# Minimum direct gap, electron affinity and ionisation energy computed for films that contain oxygen

Listed below are 12 films that contain oxygen together with their minimum direct gap, electron affinity and ionisation energy. All values were obtained from PBE+D3 calculations performed in GPAW. Before the present calculations, each structure was relaxed with PBEsol.

| crystal | crystal structure | film | minimum direct gap (eV) | electron affinity (eV) | ionisation energy (eV) |
|---|---|---|---|---|---|
| Sn3PbO8(100) | Cmmm | 10.2 Å | 0.496 | 6.6 | 7.087 |
| AgIO4(100) | I-42m | 7.8 Å | 0.451 | 6.0 | 6.414 |
| SnSiO4(100) | Pmn2_1 | 8.9 Å | 0.583 | 5.8 | 6.376 |
| CdO(110) | zinc blende | 10.8 Å | 0.449 | 5.3 | 5.713 |
| GaInO3(0001) | R-3 | 18.8 Å | 1.701 | 4.6 | 6.301 |
| CeO2(111) | fluorite | 6.2 Å | 1.952 | 4.3 | 6.200 |
| Mg2ZnCdO4(11-20) | P3m1 | 8.3 Å | 1.607 | 4.1 | 5.664 |
| Cd2H2BrClO2(11-20) | P3m1 | 9.2 Å | 2.763 | 4.0 | 6.729 |
| GeTe2O6(010) | P2_1/c | 13.8 Å | 2.427 | 4.0 | 6.438 |
| Bi2SeO2(101) | I4/mmm | 11.1 Å | 1.483 | 3.2 | 4.566 |
| Lu2O3(0001) | P-3m1 | 11.3 Å | 3.890 | 2.6 | 6.340 |
| BeO(001) | P4_2/mnm | 12.1 Å | 5.488 | 1.5 | 6.964 |

BeO(001) shows the largest minimum direct gap in the set, 5.488 eV, while CdO(110) shows the smallest, 0.449 eV. The electron affinity and the minimum direct gap broadly move in opposite directions: where the electron affinity is larger, the minimum direct gap is usually smaller. CeO2(111) and Bi2SeO2(101) run against the tendency: with an electron affinity of 4.3 eV against 3.2 eV, CeO2(111) has the larger electron affinity, whereas its minimum direct gap, 1.952 eV against 1.483 eV, is larger.